Crystals that contain niobium: mean nearest-neighbour distance, density and formation energy

Calculated with PBEsol in VASP 6.6.1, the mean nearest-neighbour distance, density and formation energy of 14 crystals that contain niobium are set out below. Mean atomic masses are taken from the formulae and do not come from the calculations.

| crystal | mean nearest-neighbour distance (Å) | mean atomic mass (u) | density (g/cm³) | formation energy (eV/atom) |
|---|---|---|---|---|
| Ta2NbAl2W3 (C2) | 2.5923 | 132.54 | 13.68 | -0.11 |
| NbWSi (P-62m) | 2.5528 | 101.61 | 11.12 | -0.49 |
| NbAgRu2 (Heusler) | 2.6953 | 100.73 | 11.10 | 0.20 |
| NbCu3Te4 (I-42m) | 2.5598 | 99.24 | 6.29 | -0.01 |
| NbPdGe (P4/nmm) | 2.5825 | 90.65 | 9.22 | -0.31 |
| Nb15Al (Pm-3m) | 2.8140 | 88.79 | 8.49 | -0.04 |
| TaNbV2Ni12 (Fmm2) | 2.4532 | 67.50 | 9.88 | -0.30 |
| TaNb2C3 (R32) | 2.2545 | 67.13 | 9.84 | -0.22 |
| Ti3Nb (I4/mmm) | 2.7604 | 59.13 | 5.85 | 0.08 |
| Zr2Nb2MoN5 (R3m) | 2.1997 | 53.42 | 8.18 | -1.33 |
| HfNb3O8 (I-42m) | 2.0164 | 48.77 | 7.72 | -2.75 |
| Nb2WMoO10 (P-4m2) | 1.8100 | 44.69 | 5.32 | -2.34 |
| Ti2NbN3 (Pmmm) | 2.1209 | 38.44 | 6.56 | -1.71 |
| YTi2NbO8 (I-4) | 1.8941 | 33.79 | 5.21 | -3.14 |

On the whole, a higher formation energy goes with a larger mean nearest-neighbour distance. The tendency does not hold for NbAgRu2 and Nb15Al. Here the crystal with the higher formation energy, NbAgRu2 (0.20 eV/atom against -0.04 eV/atom), has the smaller mean nearest-neighbour distance (2.6953 Å against 2.8140 Å). The largest mean nearest-neighbour distance in the table belongs to Nb15Al, at 2.8140 Å, and the smallest to Nb2WMoO10, at 1.8100 Å.